For 7 crystals of space group R-3m that contain tellurium, the maximum zone-centre phonon frequency without LO shift, minimum optical phonon frequency and volume per atom given below were calculated with r2SCAN+rVV10 using VASP. The formula alone fixes the mean atomic mass, so this column is not a calculated result.

| crystal | max. phonon at Γ, no LO shift (cm⁻¹) | min. optical phonon at Γ (cm⁻¹) | mean atomic mass (u) | volume per atom (Å³) |
|---|---|---|---|---|
| Sc2Te2Se | 271 | 54 | 84.82 | 27.60 |
| Y2Te2S | 241 | 50 | 93.01 | 30.51 |
| Bi2Te2S | 202 | 37 | 141.04 | 31.93 |
| Sb2TeSe2 | 196 | 52 | 105.81 | 28.93 |
| Sb2Te3 | 173 | 48 | 125.26 | 32.96 |
| SnSb2Te4 | 169 | 33 | 124.66 | 32.69 |
| GeBi2Te4 | 152 | 29 | 143.00 | 32.68 |

The largest volume per atom belongs to Sb2Te3, at 32.96 Å³. The smallest belongs to Sc2Te2Se, at 27.60 Å³. Crystals with a higher maximum zone-centre phonon frequency without LO shift mostly have a smaller volume per atom. Sb2Te3 and GeBi2Te4 go against this tendency: Sb2Te3 has the higher maximum zone-centre phonon frequency without LO shift (173 cm⁻¹ against 152 cm⁻¹), yet its volume per atom, 32.96 Å³, is larger than that of GeBi2Te4, 32.68 Å³.